### A table of elastic constant C12, volume per atom and Debye temperature for crystals of three elements

For this exercise we took 9 crystals of three elements and calculated their elastic constant C12, volume per atom and Debye temperature with PBE+D3(BJ), using SIESTA 5.4.2. The results are in the table.

| crystal | structure | C12 (GPa) | volume per atom (Å³) | elastic Debye temperature (K) |
|---|---|---|---|---|
| MgSiN2 | R3m | 101.15 | 10.92 | 736.6 |
| ZnGeN2 | R-3m | 114.03 | 9.70 | 597.3 |
| CaPbF4 | R-3m | 54.58 | 15.82 | 291.2 |
| ZnCdSe2 | P3m1 | 47.30 | 25.97 | 201.7 |
| Li2CuBr3 | P-3m1 | 24.30 | 19.47 | 252.9 |
| Na6BiSb | P-6m2 | 14.34 | 28.82 | 216.8 |
| MgSiN2 | P3m1 | 104.88 | 10.95 | 784.1 |
| Cs2CdF4 | I4/mmm | 19.72 | 21.39 | 202.2 |
| Cs2CdCl4 | I4/mmm | 8.87 | 33.64 | 154.8 |

When we sorted the crystals by elastic constant C12, the volume per atom mostly went the other way: where the elastic constant C12 was higher, the volume per atom was usually smaller. Not all crystals followed this. Compared with Li2CuBr3, ZnCdSe2 had a higher elastic constant C12, 47.30 GPa against 24.30 GPa, and still a larger volume per atom, 25.97 Å³ against 19.47 Å³. Among the crystals, 3 contain nitrogen. Their mean elastic constant C12 was 106.69 GPa, while the others had a mean elastic constant C12 of 28.18 GPa. Looking down the elastic constant C12 column, we found the largest value for ZnGeN2 (114.03 GPa) and the smallest for Cs2CdCl4 (8.87 GPa).